Calculations with HSE06 in VASP gave minimum direct gaps for 10 crystals of two elements. The table collects the results. The structures used here come from an earlier relaxation with PBE. The mean atomic mass is not a calculated result. It follows from the formula.

| crystal | structure | mean atomic mass (u) | minimum direct gap (eV) |
|---|---|---|---|
| SnO2 | Pa-3 | 50 | 2.1 |
| ZnS | P6_3mc | 49 | 3.3 |
| MgO | Pm-3n | 20 | 4.4 |
| ZnS | R3m | 49 | 3.3 |
| SiC | zinc blende | 20 | 5.7 |
| AlAs | Pa-3 | 51 | 0.9 |
| SiO2 | C2/c | 20 | 7.3 |
| MgTe | P6_422 | 76 | 2.4 |
| BeTe | wurtzite | 68 | 3.5 |
| InF3 | R-3c | 43 | 6.2 |

In most pairs of crystals, the one with the higher mean atomic mass has the smaller minimum direct gap. One exception is MgTe. Its mean atomic mass of 76 u exceeds the 51 u of AlAs. Its minimum direct gap, 2.4 eV, is nevertheless larger than the 0.9 eV of AlAs. The minimum direct gap ranges from 0.9 eV for AlAs to 7.3 eV for SiO2.